## Fermi velocity and net spin moment per atom of crystals of the CsCl type

Using FLEUR at the WC level, we calculated the Fermi velocity and net spin moment per atom of 11 crystals of the CsCl type. The values are listed below. Each crystal structure was first relaxed with PBEsol, and the calculations were then performed on the relaxed structures.

<table>
<tr><th>crystal</th><th>mean Fermi velocity (×10⁵ m/s)</th><th>net moment per atom (μB)</th></tr>
<tr><td>MnCo</td><td>3.3</td><td>1.990</td></tr>
<tr><td>FePt</td><td>3.2</td><td>1.693</td></tr>
<tr><td>FePd</td><td>2.9</td><td>1.689</td></tr>
<tr><td>MnFe</td><td>3.1</td><td>1.499</td></tr>
<tr><td>MnZn</td><td>3.1</td><td>1.386</td></tr>
<tr><td>CoNi</td><td>2.2</td><td>1.143</td></tr>
<tr><td>CoPd</td><td>2.5</td><td>1.112</td></tr>
<tr><td>CoW</td><td>2.9</td><td>0.816</td></tr>
<tr><td>AlFe</td><td>3.2</td><td>0.337</td></tr>
<tr><td>ZnCo</td><td>2.1</td><td>0.298</td></tr>
<tr><td>NiCu</td><td>2.1</td><td>0.008</td></tr>
</table>

There is a general tendency for the Fermi velocity to rise with the net spin moment per atom: a larger net spin moment per atom mostly goes with a higher Fermi velocity. The trend does not hold everywhere. Compare FePd and AlFe, with a net spin moment per atom of 1.689 μB and 0.337 μB respectively. Although FePd has the larger net spin moment per atom, its Fermi velocity of 2.9 ×10⁵ m/s is lower than the 3.2 ×10⁵ m/s found for AlFe. Averaged over the 3 crystals that contain manganese, the Fermi velocity is 3.2 ×10⁵ m/s. The remaining crystals average 2.6 ×10⁵ m/s.